### The distance to the site's neighbours, change in volume per atom and density of states near the Fermi level of point defects in crystals that contain aluminium compared

In the table that follows, each of 9 point defects in crystals that contain aluminium is listed with its distance to the site's neighbours, change in volume per atom and density of states near the Fermi level, as calculated in VASP with PBEsol.

| crystal | crystal structure | defect | mean distance to neighbours (Å) | change in volume (%) | DOS within 0.4 eV of the Fermi level (states/eV per atom) |
|---|---|---|---|---|---|
| La2Al7Cu | P4mm | 25% Ba | 3.4562 | 2.05 | 0.32 |
| Li2AlAuAs2 | R3m | 12.5% Cd | 2.9903 | 3.50 | 0.17 |
| Nb3Al | Pm-3n | W-doped, cell of 32 atoms | 2.9549 | -0.44 | 1.23 |
| ZrAl3 | I4/mmm | 16.7% Hg | 2.9472 | 4.79 | 0.34 |
| Ti4Nb3Al9 | P4/mmm | Zr-doped, cell of 32 atoms | 2.8806 | 1.16 | 0.63 |
| AlInCu | Ima2 | 25% Zn | 2.7744 | -0.32 | 0.36 |
| AlIn2SbP2 | P3m1 | Se-doped, cell of 24 atoms | 2.6717 | 1.82 | 0.18 |
| Ti3AlCo4 | Im-3m | Sn-doped, cell of 32 atoms | 2.5947 | 1.66 | 0.92 |
| BaAl9Fe2 | P6/mmm | Mn-doped, cell of 24 atoms | 2.4705 | 0.68 | 0.59 |

There is a general tendency for the density of states near the Fermi level to be lower in crystals whose change in volume per atom is larger, even if not every pair follows it. One exception is Sn-doped Ti3AlCo4 compared with AlInCu with 25% Zn. Its change in volume per atom of 1.66 % exceeds the -0.32 % of AlInCu with 25% Zn, while its density of states near the Fermi level of 0.92 states/eV per atom is higher than the 0.36 states/eV per atom of AlInCu with 25% Zn.